The net spin moments per atom of 6 crystals that contain phosphorus were calculated with PBE, using VASP, and are collected in the table. The mean atomic mass needs no calculation beyond the formula itself.

| crystal | structure | net moment per atom (μB) | mean atomic mass (u) |
|---|---|---|---|
| MgNi6P4 | P-6m2 | 0.0 | 45.49 |
| MnCoAsP7 | Cc | 0.0 | 40.56 |
| BaFe9P5 | P6_3/mmc | 0.7 | 52.99 |
| Zr2NiSiP | C2/m | 0.0 | 60.04 |
| V2PbP4O14 | P-1 | 0.2 | 31.28 |
| BaFe9As2P3 | P6_3/mmc | 0.8 | 58.85 |

In this table the net spin moment per atom and the mean atomic mass show no clear relation.

Calculations of this kind do not show whether all of these crystals can be made, and some exist only on paper.